## Crystals that contain molybdenum compared by basal-plane products of resistivity and mean free path

This section collects basal-plane products of resistivity and mean free path for 16 crystals that contain molybdenum. The values are results of r2SCAN calculations carried out with the unnamed code. Note on the table: the mean atomic mass follows from the formula and is not an output of the calculations.

\begin{tabular}{lrrr}
\hline
crystal & structure & basal-plane product of resistivity and mean free path (×10⁻¹⁶ Ω m²) & mean atomic mass (u) \\
\hline
ZrMoN2 & P-6m2 & 16.766 & 53.80 \\
Mo2N & rutile & 14.167 & 68.64 \\
HfMoSi4 & P4/mmm & 12.637 & 64.46 \\
Ti3Rh2Mo & P4/mmm & 11.492 & 74.23 \\
Co2RuMo & P4/mmm & 10.818 & 78.72 \\
WMoN2 & P3m1 & 10.718 & 76.95 \\
NbAlRhMo & P4mm & 8.797 & 79.69 \\
AgMo & P4/nmm & 8.787 & 101.91 \\
TaMo2 & P4/mmm & 8.655 & 124.28 \\
VMoC & I-4m2 & 8.482 & 52.97 \\
TaMo5 & P4/mmm & 7.955 & 110.12 \\
WMo2 & P-3m1 & 7.506 & 125.25 \\
PtRhMo2 & P4mm & 7.438 & 122.47 \\
WMo2 & P4/mmm & 7.298 & 125.25 \\
Ta2Mo3 & I4/mmm & 7.274 & 129.95 \\
Pt2WMo & P4/mmm & 7.120 & 167.49 \\
\hline
\end{tabular}

Among these crystals, ZrMoN2 has the largest basal-plane product of resistivity and mean free path (16.766 ×10⁻¹⁶ Ω m²), while Pt2WMo has the smallest (7.120 ×10⁻¹⁶ Ω m²). When the crystals are compared pairwise, the one with the higher mean atomic mass mostly has the smaller basal-plane product of resistivity and mean free path. Not every pair follows the rule. For Co2RuMo the mean atomic mass is 78.72 u and for VMoC it is 52.97 u, yet the basal-plane product of resistivity and mean free path of Co2RuMo (10.818 ×10⁻¹⁶ Ω m²) is larger than that of VMoC (8.482 ×10⁻¹⁶ Ω m²). ZrMoN2 and VMoC have nearly the same mean atomic mass (53.80 u and 52.97 u), but their basal-plane product of resistivity and mean free path differs clearly: 16.766 ×10⁻¹⁶ Ω m² against 8.482 ×10⁻¹⁶ Ω m². If the table is split into the 3 crystals that contain nitrogen and the remainder, the mean basal-plane product of resistivity and mean free path is 13.884 ×10⁻¹⁶ Ω m² in the first group and 8.789 ×10⁻¹⁶ Ω m² in the second.